Calculated with mBJ in VASP, the minimum direct gaps of 11 crystals that contain cadmium are collected in the table below. All calculations use structures previously relaxed with PBEsol. Unlike the other columns, the mean atomic mass follows directly from the formula.

```
crystal     structure  mean atomic mass (u)  minimum direct gap (eV)
CdCu2SnSe4      I-42m                  84.3                      0.3
Cd2TeS           P3m1                  96.1                      1.3
Cd3HgSe4        P-43m                 106.7                      1.4
Zn2CdO3         I-4m2                  48.5                      1.8
ZnCd2Se3        I-4m2                  87.9                      2.1
CdS          wurtzite                  72.2                      2.7
CdZnS2            R3m                  60.5                      2.9
ZrTiCd2O6          R3                  46.0                      3.6
CsCdN3O6           R3                  34.8                      4.1
CsCdAs3O6          R3                  51.5                      4.2
CsCdP3O6           R3                  39.5                      5.3
```

The minimum direct gap ranges from 0.3 eV for CdCu2SnSe4 to 5.3 eV for CsCdP3O6. Crystals with a larger minimum direct gap mostly have a lower mean atomic mass.

Cd3HgSe4 and CdCu2SnSe4 run against this tendency: Cd3HgSe4 has the larger minimum direct gap (1.4 eV against 0.3 eV), yet its mean atomic mass is higher, 106.7 u against 84.3 u. Down the group, the minimum direct gap goes up and down: CsCdN3O6 4.1 eV, CsCdP3O6 5.3 eV, CsCdAs3O6 4.2 eV. For the rest of the table the mean minimum direct gap is 2.0 eV, compared with 4.5 eV for the 3 crystals that contain caesium.